### Crystals of space group Cm that contain oxygen: net spin moment per atom and band gap on the k-point mesh from calculation

We calculated the net spin moment per atom and band gap on the k-point mesh of 13 crystals of space group Cm that contain oxygen using r2SCAN as implemented in VASP 6.6.1. The table below collects the values. The structures used here had first been relaxed with PBE+U. Gaps under 0.1 eV are given as zero.

| crystal | net moment per atom (μB) | gap on the k-point mesh (eV) |
|---|---|---|
| VZn3AlO6 | 0.00 | 0.71 |
| Ti3FeAgO8 | 0.00 | 1.81 |
| Rb2VW3O12 | 0.06 | 0.31 |
| Rb6MnFeO5 | 0.08 | 0.53 |
| RbNiSn3O8 | 0.08 | 0.18 |
| Cs2V4CrO13 | 0.10 | 0.49 |
| Sr5V2SbO10 | 0.17 | 0.00 |
| RbMnSn3O8 | 0.31 | 0.00 |
| Mg8FeCoO10 | 0.35 | 0.00 |
| HfCr4Sn5O15 | 0.40 | 0.00 |
| Li4Cr5Sn3O16 | 0.50 | 0.22 |
| Rb2Fe2Ge2O7 | 0.62 | 0.00 |
| Sr3CaMn2O6 | 0.63 | 0.00 |

Broadly, the crystals with the larger band gaps on the k-point mesh were those with the smaller net spin moments per atom. A counterexample came from Li4Cr5Sn3O16 and Sr5V2SbO10: with 0.22 eV the band gap on the k-point mesh of Li4Cr5Sn3O16 was larger than the 0.00 eV of Sr5V2SbO10, but its net spin moment per atom of 0.50 μB was larger than 0.17 μB.